For 12 films that contain iodine, the surface energy, band gap, electron affinity and ionisation energy below were computed with PBEsol using VASP.

| crystal | crystal structure | film | surface energy (J/m²) | band gap (eV) | electron affinity (eV) | ionisation energy (eV) |
|---|---|---|---|---|---|---|
| CaI2(001) | Pnnm | 4.5 Å | 0.189 | 4.130 | 2.65 | 6.78 |
| BaIF(100) | P4/nmm | 11.5 Å | 0.367 | 3.665 | 1.48 | 5.14 |
| BaSrI2F2(11-20) | R-3m | 4.3 Å | 0.142 | 3.563 | 2.20 | 5.76 |
| KIO3(010) | P2_1/m | 12.7 Å | 0.157 | 3.451 | 2.73 | 6.18 |
| BaI2(001) | Pnma | 21.1 Å | 0.182 | 3.222 | 2.35 | 5.57 |
| RbI(110) | CsCl type | 18.5 Å | 0.138 | 3.201 | 1.77 | 4.97 |
| Zn2PI(11-20) | P3m1 | 4.0 Å | 0.272 | 2.838 | 3.04 | 5.88 |
| Sn2IF3(110) | Cmcm | 8.1 Å | 0.162 | 2.706 | 2.82 | 5.52 |
| Cs2NaScI6(110) | Fm-3m | 16.8 Å | 0.121 | 2.149 | 3.60 | 5.75 |
| Cs2ZrI6(111) | Fm-3m | 6.7 Å | 0.054 | 1.946 | 3.76 | 5.71 |
| CsI3(010) | Pnma | 17.0 Å | 0.063 | 1.794 | 3.82 | 5.61 |
| Cs2TeI6(111) | Fm-3m | 6.7 Å | 0.060 | 1.659 | 4.12 | 5.78 |

The surface energy mostly rises with the band gap: a larger band gap tends to come with a higher surface energy. BaSrI2F2(11-20) goes against this: its band gap is larger than that of Zn2PI(11-20) (3.563 eV against 2.838 eV), yet its surface energy is lower (0.142 J/m² against 0.272 J/m²).

RbI(110) is another exception: its band gap is larger than that of Sn2IF3(110) (3.201 eV against 2.706 eV), yet its surface energy of 0.138 J/m² is lower than the 0.162 J/m² of Sn2IF3(110). The 4 crystals that contain caesium have a mean surface energy of 0.074 J/m², the others one of 0.201 J/m². The surface energy ranges from 0.054 J/m² for Cs2ZrI6(111) to 0.367 J/m² for BaIF(100).